**Computed mean nearest-neighbour distance and in-plane Young's modulus for sheets that contain niobium**

For 11 sheets that contain niobium, the table gives the mean nearest-neighbour distance and in-plane Young's modulus as obtained from PET-OMat-S calculations carried out with UPET.

| crystal | mean nearest-neighbour distance (Å) | in-plane Young's modulus (N/m) |
|---|---|---|
| NbSnS4 | 2.5154 | 32 |
| NbTeS | 2.5972 | 47 |
| NbWTe4 | 2.7638 | 48 |
| NbSe2 | 2.6264 | 52 |
| NbFeSe4 | 2.4633 | 56 |
| Nb3Se2S4 | 2.5196 | 63 |
| NbS2 | 2.4959 | 73 |
| NbMoS4 | 2.4342 | 83 |
| NbWSeS3 | 2.4574 | 88 |
| NbWS4 | 2.4359 | 97 |
| NbReS4 | 2.4176 | 113 |

The highest in-plane Young's modulus in the table belongs to NbReS4 (113 N/m), the lowest to NbSnS4 (32 N/m). As a rule, though not always, a crystal with a larger mean nearest-neighbour distance has a lower in-plane Young's modulus. The trend does not hold for NbSe2 and NbSnS4. With 2.6264 Å, NbSe2 has the larger mean nearest-neighbour distance (against 2.5154 Å for NbSnS4), but its in-plane Young's modulus is higher: 52 N/m against 32 N/m.